Below are longitudinal speed of sound and Grüneisen parameter for 10 crystals that contain scandium. They come from calculations with PBEsol, carried out in Quantum ESPRESSO.

| crystal | longitudinal speed of sound (km/s) | Grüneisen parameter at 300 K |
|---|---|---|
| ScAlN2 (P-4m2) | 8.553 | 0.71 |
| KScO2 (R-3m) | 7.430 | 1.55 |
| ScHfN2 (P4/mmm) | 7.400 | 1.67 |
| Sc3PbC (Pm-3m) | 5.803 | 1.36 |
| Sc3ZrRu4 (Im-3m) | 5.744 | 1.68 |
| Sc2SbP (P4/mmm) | 5.617 | 1.80 |
| ScNiSb (half-Heusler) | 5.590 | 1.60 |
| LiScPd2 (P4/mmm) | 4.792 | 1.79 |
| ScAlIn2 (P4/mmm) | 4.499 | 1.90 |
| ScPt (CsCl type) | 4.280 | 2.81 |

The Grüneisen parameter is largest for ScPt, with 2.81, and smallest for ScAlN2, with 0.71. There is a tendency for the longitudinal speed of sound to go down as the Grüneisen parameter goes up, with some exceptions. The tendency does not hold for Sc3ZrRu4 and ScNiSb. Although Sc3ZrRu4 has the larger Grüneisen parameter, 1.68 compared with 1.60, its longitudinal speed of sound of 5.744 km/s is higher than the 5.590 km/s of ScNiSb.